Computed mean nearest-neighbour distance, estimated Vickers hardness and elastic constant C33, crystals that contain indium

This data set lists the mean nearest-neighbour distance, estimated Vickers hardness and elastic constant C33 of 9 crystals that contain indium. All values were calculated with PET-MAD-S 1.6 in UPET.

```
crystal,structure,mean nearest-neighbour distance (Å),estimated Vickers hardness (GPa),C33 (GPa)
InAlSb2,P-4m2,2.72,3.4,66
GaIn2Sb3,P3m1,2.74,3.5,87
In4Sb2PN,R3m,2.51,2.8,113
Ga3InSb2P2,R3m,2.51,5.0,120
Al3GaInAs5,R3m,2.47,5.5,131
In3AsPN,P3m1,2.37,4.6,149
InBSbP,R3m,2.19,7.2,184
In4B3P7,R3m,2.20,6.1,222
Ga3In2N5,R3m,1.99,11.7,351
```

- Of the crystals listed, In4Sb2PN has the lowest estimated Vickers hardness (2.8 GPa) and Ga3In2N5 the highest (11.7 GPa).
- Crystals with a higher estimated Vickers hardness generally also have a higher elastic constant C33, although the pattern is not without exceptions.
- The trend does not hold for InAlSb2 and In4Sb2PN. Although InAlSb2 has the higher estimated Vickers hardness of the two (3.4 GPa versus 2.8 GPa), its elastic constant C33 of 66 GPa is lower than that of In4Sb2PN (113 GPa).